For 14 crystals of four elements, we collect here the mean nearest-neighbour distance, effective electron mass and effective hole mass as obtained from PBE calculations carried out in VASP 6.6.1. The mean atomic mass is not a result of the calculations but follows directly from the chemical formula.

| crystal | structure | mean nearest-neighbour distance (Å) | mean atomic mass (u) | electron mass (mₑ) | hole mass (mₑ) |
|---|---|---|---|---|---|
| Al2In3As3P2 | R3m | 2.5181 | 69 | 0.042 | 0.1 |
| Al3InSb2As2 | Cmm2 | 2.5868 | 74 | 0.064 | 0.1 |
| Zn2Cd3TeSe4 | Cm | 2.5818 | 91 | 0.062 | 0.2 |
| In4TeSe2S | Cm | 2.7941 | 97 | 0.960 | 0.3 |
| Be4CdTeS4 | R3m | 2.1802 | 40 | 0.424 | 0.3 |
| Y2Sc3In2N7 | Imm2 | 2.3046 | 46 | 0.313 | 0.5 |
| YAl2Ga3N6 | P3m1 | 1.9649 | 36 | 0.209 | 0.7 |
| RbCaYTe3 | Cmcm | 3.1307 | 100 | 0.859 | 0.9 |
| RbLaHf2O6 | Amm2 | 2.2013 | 68 | 0.744 | 1.4 |
| RbTiCuN2 | P-4m2 | 2.2187 | 45 | 0.420 | 1.5 |
| AlGaWO6 | P-42_1m | 1.9185 | 42 | 0.734 | 1.7 |
| YGa2BiO6 | R3 | 2.0443 | 53 | 0.674 | 1.9 |
| MgTaNbO6 | P4_2nm | 2.0027 | 44 | 1.360 | 2.0 |
| Li16Ta2N8O | R-3 | 2.0098 | 22 | 0.796 | 2.8 |

At one end of the range stands RbCaYTe3, with a mean nearest-neighbour distance of 3.1307 Å, and at the other AlGaWO6, with 1.9185 Å. A larger mean nearest-neighbour distance generally goes along with a higher mean atomic mass in this set. An example of an exception is provided by Li16Ta2N8O and AlGaWO6. The mean nearest-neighbour distance is larger for Li16Ta2N8O (2.0098 Å) than for AlGaWO6 (1.9185 Å), but the mean atomic mass is lower for Li16Ta2N8O, at 22 u against 42 u. The comparison of Be4CdTeS4 with MgTaNbO6 gives a further case of this kind. With a mean nearest-neighbour distance of 2.1802 Å, Be4CdTeS4 lies above MgTaNbO6 at 2.0027 Å, and still its mean atomic mass (40 u) is lower than that of MgTaNbO6 (44 u).